# Calculated values of maximum shift of a host atom, maximum gap near the Fermi level and maximum atomic spin moment for point defects in crystals that contain gallium

The table below lists 11 point defects in crystals that contain gallium together with their maximum shift of a host atom, maximum gap near the Fermi level and maximum atomic spin moment, all of which were calculated with PBEsol in the unnamed plane-wave code.

```
crystal    crystal structure                                            defect  max. shift of a host atom (Å)  max. gap near the Fermi level (eV)  max. spin moment of an atom (μB)
Ga2Se2S                 Imm2                      Ga vacancy, cell of 44 atoms                           1.45                               0.914                             0.261
AlGa3InP5                R3m        Ga vacancy (site 1 of 3), cell of 39 atoms                           0.18                               1.033                             0.202
Sc2AlGaO6                 R3        Sc vacancy (site 1 of 2), cell of 39 atoms                           0.21                               4.245                             0.394
AlGa3O6                   Cm        Ga vacancy (site 1 of 3), cell of 29 atoms                           0.34                               2.747                             0.414
Cs2LiGaF6              P-3m1                      Cs vacancy, cell of 29 atoms                           0.11                               6.556                             0.061
Al2GaN3                 P3m1        Al vacancy (site 1 of 4), cell of 47 atoms                           0.25                               1.603                             0.476
MgGa2GeN4                I-4                      Mg vacancy, cell of 39 atoms                           0.09                               1.430                             0.281
Ga2O3                   C2/m        Ga vacancy (6-fold site), cell of 29 atoms                           0.40                               2.216                             0.487
GaInO3                    Cm        In vacancy (6-fold site), cell of 29 atoms                           0.75                               0.620                             0.503
GaCuW2O8                  P2  Cu-on-W antisite (6-fold site), cell of 24 atoms                           0.15                               1.374                             0.712
GaAlN2                 P-4m2                  N interstitial, cell of 33 atoms                           0.78                               0.981                             0.297
```

The two ends of the table in maximum atomic spin moment are the Cu-on-W antisite in GaCuW2O8, with 0.712 μB, and the Cs vacancy in Cs2LiGaF6, with 0.061 μB, the former having the largest maximum atomic spin moment and the latter the smallest maximum atomic spin moment. For this set of crystals, the maximum shift of a host atom and the maximum atomic spin moment vary largely independently of one another. A mean maximum atomic spin moment of 0.502 μB is found for the 5 crystals that contain oxygen, against 0.263 μB for all the rest.